None of the values below were measured. The maximum zone-centre phonon frequency without LO shift, formation energy and band gap of these 11 crystals that contain oxygen were calculated with PBE in SIESTA 5.4.2.

| crystal | structure | max. phonon at Γ, no LO shift (cm⁻¹) | formation energy (eV/atom) | band gap (eV) |
|---|---|---|---|---|
| NaInO | half-Heusler | 181.05 | −0.699 | 0.00 |
| CdCoO2 | P-4m2 | 433.46 | −0.888 | 0.00 |
| LaTiSO2 | P4/mmm | 437.42 | −2.614 | 0.00 |
| Au2PdPbO4 | I-4m2 | 447.77 | −0.148 | 0.00 |
| Mg3Cu2O5 | I4/mmm | 535.51 | −1.862 | 0.00 |
| Sc2O3 | P-3m1 | 537.82 | −3.533 | 3.38 |
| La2SnPbO6 | R-3 | 556.50 | −2.380 | 2.60 |
| YAlO3 | R-3c | 737.51 | −3.326 | 5.04 |
| LaTa2AlO8 | P2 | 799.38 | −2.998 | 3.58 |
| Hf2GeO6 | C222 | 958.48 | −2.697 | 4.30 |
| NaNO3 | R-3c | 1339.84 | −1.020 | 2.82 |

As a rule, band gap and maximum zone-centre phonon frequency without LO shift rise together in this table. The tendency has exceptions, among them YAlO3 and NaNO3. Although the band gap of YAlO3 is larger, at 5.04 eV against 2.82 eV, its maximum zone-centre phonon frequency without LO shift is lower: 737.51 cm⁻¹ against 1339.84 cm⁻¹. Looking at maximum zone-centre phonon frequency without LO shift alone, NaNO3 leads with 1339.84 cm⁻¹, and NaInO trails with 181.05 cm⁻¹.